**Films with (010) faces and their surface energy and mean nearest-neighbour distance**

The table lists the surface energy and mean nearest-neighbour distance of 19 films with (010) faces. All values were calculated with PBEsol in GPAW.

| crystal | crystal structure | film | surface energy (J/m²) | mean nearest-neighbour distance (Å) |
|---|---|---|---|---|
| Ba3Al2Si2(010) | Immm | 5.0 Å | 0.7 | 2.803 |
| TaNbAl6(010) | C2/m | 3.8 Å | 2.2 | 2.651 |
| NbAl6W(010) | C2/m | 5.8 Å | 2.0 | 2.646 |
| NbMn(010) | Cmmm | 8.9 Å | 2.2 | 2.527 |
| W3Si5Ge(010) | Fmm2 | 6.8 Å | 2.6 | 2.524 |
| MoSiGe(010) | Fdd2 | 4.4 Å | 1.9 | 2.518 |
| Ca2AuN(010) | Cmcm | 9.7 Å | 0.7 | 2.488 |
| AlGa3SbAs3(010) | Cm | 10.2 Å | 0.7 | 2.473 |
| TaNbP2(010) | Pc | 9.4 Å | 2.6 | 2.462 |
| HfTiS4(010) | Cmmm | 12.6 Å | 0.4 | 2.390 |
| TiIrSi2(010) | Pmc2_1 | 9.3 Å | 1.8 | 2.390 |
| NiPdGe2(010) | Pmn2_1 | 5.6 Å | 1.6 | 2.386 |
| WP2(010) | Cmc2_1 | 11.1 Å | 1.7 | 2.277 |
| Ta2S5(010) | Pmmn | 21.9 Å | 0.6 | 2.266 |
| Ti2CN(010) | Cmmm | 4.2 Å | 1.8 | 2.066 |
| HfO2(010) | P2_1/c | 7.7 Å | 2.7 | 2.014 |
| MgZn2CdO4(010) | Amm2 | 3.9 Å | 2.7 | 1.941 |
| FeNiB2(010) | P2_1/m | 9.0 Å | 3.3 | 1.926 |
| HfTiO4(010) | P2_12_12 | 10.1 Å | 1.3 | 1.896 |

The surface energy ranges from 0.4 J/m² for HfTiS4(010) to 3.3 J/m² for FeNiB2(010). Knowing the mean nearest-neighbour distance of a crystal here says little about its surface energy. FeNiB2(010) and HfTiO4(010) match closely in mean nearest-neighbour distance (1.926 Å, 1.896 Å). Yet the surface energy of FeNiB2(010) is 3.3 J/m², while that of HfTiO4(010) is 1.3 J/m².